**Computed longitudinal speed of sound and shear modulus of crystals of space group Pmmm**

For 10 crystals of space group Pmmm I computed longitudinal speed of sound and shear modulus at the SevenNet-0 level in SevenNet. The table gives the values.

```
crystal    longitudinal speed of sound (km/s)  shear modulus (GPa)
CdPb3S4                                 3.490                 23.2
FeCoPt2                                 4.449                 66.8
FeCoNiPd                                4.652                 48.9
CoNi2Pt                                 5.142                 69.7
Fe2Ni5Rh                                5.225                 56.7
Ni3Pd                                   5.291                 52.1
Ti2NClF2                                7.268                 53.9
Zr2SiSnO8                               7.792                 86.4
SnSiO4                                  8.039                108.5
HfSi2GeO8                               8.134                126.7
```

Crystals with a higher shear modulus mostly have a higher longitudinal speed of sound as well. An exception is FeCoPt2: its shear modulus (66.8 GPa) is higher than that of Ni3Pd (52.1 GPa), yet its longitudinal speed of sound (4.449 km/s) is lower than that of Ni3Pd (5.291 km/s).

I record a further deviation for CoNi2Pt relative to Ti2NClF2: the shear modulus of CoNi2Pt (69.7 GPa) is higher than that of Ti2NClF2 (53.9 GPa), whereas the longitudinal speed of sound of CoNi2Pt (5.142 km/s) is lower than that of Ti2NClF2 (7.268 km/s). Averaged over the 3 crystals that contain silicon, the shear modulus is 107.2 GPa, against 53.0 GPa for the remaining ones. I find the highest shear modulus for HfSi2GeO8 (126.7 GPa) and the lowest for CdPb3S4 (23.2 GPa).